### Table of distance to the site's neighbours and change in volume per atom for point defects in crystals that contain zinc

All values in the table were calculated with PBE using SIESTA 5.4.2. They cover the distance to the site's neighbours and change in volume per atom of 11 point defects in crystals that contain zinc.

| crystal | crystal structure | defect | mean distance to neighbours (Å) | change in volume (%) |
|---|---|---|---|---|
| ZrZn2 | cubic Laves | Ta-doped, cell of 24 atoms | 3.0442 | -1.39 |
| ZnHg2SeS2 | P3m1 | 12.5% Br | 2.9899 | 3.29 |
| Zn2Cd2HgS5 | R3m | 20% Bi | 2.8250 | 9.59 |
| ZnCdSeS | P3m1 | Cl-doped, cell of 32 atoms | 2.6966 | 1.72 |
| Zn2SeS | P-4m2 | Sb-doped, +3% biaxial strain in the (001) plane, cell of 32 atoms | 2.6095 | 1.42 |
| ZnTe | zinc blende | Sb-doped, cell of 32 atoms | 2.5993 | -0.24 |
| ZnCuS2 | P-4m2 | 25% In | 2.4929 | 3.57 |
| MnZn5Se6 | Pmm2 | P-doped, cell of 24 atoms | 2.3502 | -1.78 |
| ZnCuO2 | P3m1 | 11.1% Y | 2.1980 | 3.38 |
| ZnCdO2 | P3m1 | 12.5% N, −2.4% biaxial strain in the (0001) plane | 2.1209 | 0.54 |
| MgZn3O4 | Pmm2 | 25% N | 2.0308 | 1.42 |

In the table, MgZn3O4 with 25% N has the smallest distance to the site's neighbours, 2.0308 Å, and Ta-doped ZrZn2 the largest, 3.0442 Å. There is no clear relation between change in volume per atom and distance to the site's neighbours in this table.